## Computed volume per atom and minimum optical phonon frequency for crystals that contain iron

What follows is a set of 11 crystals that contain iron, with the volume per atom and minimum optical phonon frequency of each worked out by calculation with SevenNet-l3i5 in SevenNet.

```
crystal     structure  volume per atom (Å³)  min. optical phonon at Γ (cm⁻¹)
FeCoB2         P2_1/m                 7.885                           164.16
FeCoNi2         F-43m                10.971                           143.97
Fe2CoNi          Pmmm                11.429                            90.04
FeCoNi           Pmm2                11.054                            77.74
Fe2Ni8PdPt         Pm                11.716                            74.81
Fe2CoNi          Pmma                11.408                            49.67
FeBiCl         Pmn2_1                21.748                            41.35
FeNiPt2          P2/m                13.824                           -33.96
V2FeCuO7           C2                12.334                           -36.76
FeCo6            Cmcm                11.451                           -46.87
CaFe2PbO6      P4/mmm                11.742                           -86.68
```

For minimum optical phonon frequency, FeCoB2 sits at the upper end of the table with 164.16 cm⁻¹ and CaFe2PbO6 at the lower end with -86.68 cm⁻¹. The volume per atom and the minimum optical phonon frequency pull in opposite directions for most of these crystals, a larger volume per atom generally coming with a lower minimum optical phonon frequency. The comparison of FeBiCl with FeCo6 goes against the trend. With 21.748 Å³ to 11.451 Å³, FeBiCl has the larger volume per atom, but with 41.35 cm⁻¹ to -46.87 cm⁻¹, its minimum optical phonon frequency is the higher of the two. The volume per atom of Fe2Ni8PdPt (11.716 Å³) is close to that of CaFe2PbO6 (11.742 Å³), but the minimum optical phonon frequency is not: 74.81 cm⁻¹ for Fe2Ni8PdPt, -86.68 cm⁻¹ for CaFe2PbO6. The phonon frequencies are tabulated below. By convention, imaginary frequencies are given as negative numbers, and any such value indicates that the structure is unstable in this arrangement.